The following values of volume per atom and density were calculated for 14 crystals of space group P3m1 that contain palladium with MACE-MPA-0, using MACE 0.3.16. The mean atomic mass in the table is taken from the chemical formula, not from the calculations.

\begin{tabular}{lrrr}
\hline
crystal & volume per atom (Å³) & density (g/cm³) & mean atomic mass (u) \\
\hline
Co2Ni2CuPd & 12.0 & 9.3 & 67.5 \\
CoNiPd & 12.7 & 9.8 & 74.7 \\
Ni2Pd5Si2Ge2 & 15.1 & 8.5 & 77.4 \\
CoPd & 13.4 & 10.2 & 82.7 \\
CaZn5CdPd5 & 18.0 & 7.8 & 84.3 \\
CoPd3Te2Se2 & 19.6 & 8.4 & 98.9 \\
In2NiAgPd & 18.8 & 8.9 & 100.5 \\
In3NiPd & 19.5 & 8.7 & 101.9 \\
InPdSn & 22.3 & 8.4 & 113.3 \\
InAuPd3Sn & 17.7 & 11.8 & 125.0 \\
AuPd2SnSb & 20.3 & 10.6 & 130.1 \\
Ag2Au4Pd3Sb3 & 23.1 & 10.1 & 140.7 \\
In2Au4Pd3Sb3 & 23.7 & 9.9 & 141.8 \\
InAu2Pd & 18.7 & 13.6 & 153.8 \\
\hline
\end{tabular}

In most cases, a larger volume per atom goes with a higher mean atomic mass. InPdSn and InAu2Pd run against this tendency: InPdSn has the larger volume per atom (22.3 Å³ against 18.7 Å³), yet its mean atomic mass is lower (113.3 u against 153.8 u).

For the 4 crystals that contain cobalt, the mean volume per atom is 14.4 Å³. For the remaining crystals it is 19.7 Å³. The largest volume per atom in the table belongs to In2Au4Pd3Sb3, at 23.7 Å³. The smallest volume per atom belongs to Co2Ni2CuPd, at 12.0 Å³. The volume per atom of CaZn5CdPd5 (18.0 Å³) is close to that of InAuPd3Sn (17.7 Å³), whereas the mean atomic mass differs markedly, at 84.3 u and 125.0 u.